## Debye temperature and density of crystals that contain zinc: calculated values

I calculated the Debye temperature and density of 12 crystals that contain zinc with rigid-ion Morse, using LAMMPS 22 Jul 2025, and the values are collected below.

```
crystal                elastic Debye temperature (K)  density (g/cm³)
Zn2Ni3O5 (R-3m)                               639.46             7.03
SrZnO2 (P4/mmm)                               428.60             5.51
MgZn5O6 (P31m)                                394.39             5.29
ZrZnO3 (R-3)                                  424.38             5.80
MgZnSi2GeO8 (Cm)                              672.63             4.27
MgZnGeO4 (Imma)                               625.79             5.19
MgZnGeO4 (I2_12_12_1)                         412.34             4.40
Mg3ZnSi2O8 (Pmc2_1)                           589.37             3.65
ZnCoO2 (Cm)                                   374.03             5.50
TiZn3NiSiO8 (R3m)                             610.47             5.44
ZnGe2O5 (P-1)                                 525.98             5.71
ZnO (P4_2/mnm)                                335.13             5.56
```

The highest Debye temperature I found is that of MgZnSi2GeO8 (672.63 K). The lowest Debye temperature is that of ZnO (335.13 K). I find no clear link between the density and the Debye temperature in this set.